### Computed values for crystals that contain rubidium: exciton binding energy and energy of the first bright exciton

For 7 crystals that contain rubidium, we collect here the exciton binding energy and energy of the first bright exciton as calculated with HSE06+BSE using VASP 6.6.1. The structures used here come from a prior relaxation with r2SCAN. The mean atomic mass is not a calculated result but follows directly from the chemical formula.

| crystal | binding energy of the lowest direct exciton (eV) | first bright exciton (eV) | mean atomic mass (u) |
|---|---|---|---|
| RbAlC2O6 (R-3) | 3.11 | 5.89 | 23.2 |
| Rb2SnCl6 (Fm-3m) | 1.32 | 3.19 | 55.8 |
| RbZnF3 (cubic perovskite) | 1.14 | 6.79 | 41.6 |
| Rb2SeCl6 (Fm-3m) | 1.03 | 2.72 | 51.4 |
| Rb2O (antifluorite) | 0.62 | 2.73 | 62.3 |
| Rb2Se (antifluorite) | 0.61 | 2.38 | 83.3 |
| Rb2Te (antifluorite) | 0.56 | 2.29 | 99.5 |

Looking down the table, the crystals with a higher energy of the first bright exciton mostly show a larger exciton binding energy as well. Not every crystal follows this pattern. Compare RbZnF3 and RbAlC2O6, whose energy of the first bright exciton values are 6.79 eV and 5.89 eV, respectively. Although the energy of the first bright exciton of RbZnF3 is higher, its exciton binding energy (1.14 eV) is smaller than that of RbAlC2O6 (3.11 eV). The highest energy of the first bright exciton in the table belongs to RbZnF3 (6.79 eV), and the lowest to Rb2Te (2.29 eV).